# Table of gap between filled and empty levels, change in volume per atom, substitution energy and distance to the site's neighbours for mercury-doped crystals that contain selenium

Here are 7 mercury-doped crystals that contain selenium. For each I give the gap between filled and empty levels, change in volume per atom, substitution energy and distance to the site's neighbours as I calculated them at the PBEsol level with the unnamed code.

| crystal | crystal structure | defect | gap between filled and empty levels (eV) | change in volume (%) | substitution energy (eV) | mean distance to neighbours (Å) |
|---|---|---|---|---|---|---|
| GaInCuAgSe4 | I-4 | Hg-doped, cell of 32 atoms | 0.00 | -0.2 | 1.1 | 2.64 |
| GaCuSe2 | I-42d | Hg-doped, cell of 32 atoms | 0.00 | 1.3 | 1.2 | 2.61 |
| InAgSe2 | I-42d | Hg-doped, cell of 40 atoms | 0.00 | -0.3 | 1.3 | 2.64 |
| CdSe | zinc blende | Hg-doped, cell of 32 atoms | 0.38 | 0.2 | 0.7 | 2.65 |
| Zn4CdTe4Se | Imm2 | Hg-doped, cell of 50 atoms | 0.90 | 0.1 | 0.6 | 2.73 |
| Zn4SeS3 | R3m | Hg-doped, cell of 32 atoms | 1.37 | 1.8 | 1.4 | 2.50 |
| Mg3Zn3SeS5 | P3m1 | Hg-doped, cell of 36 atoms | 1.38 | 1.5 | 1.2 | 2.59 |

As far as I can see, gap between filled and empty levels and change in volume per atom tend to rise together here. Hg-doped Zn4CdTe4Se and Hg-doped GaCuSe2 don't fit the trend. Although Hg-doped Zn4CdTe4Se has the larger gap between filled and empty levels (0.90 eV versus 0.00 eV), its change in volume per atom is smaller: 0.1 % against 1.3 %. All defects here are neutral. I computed their energies with atoms exchanged with the pure elements.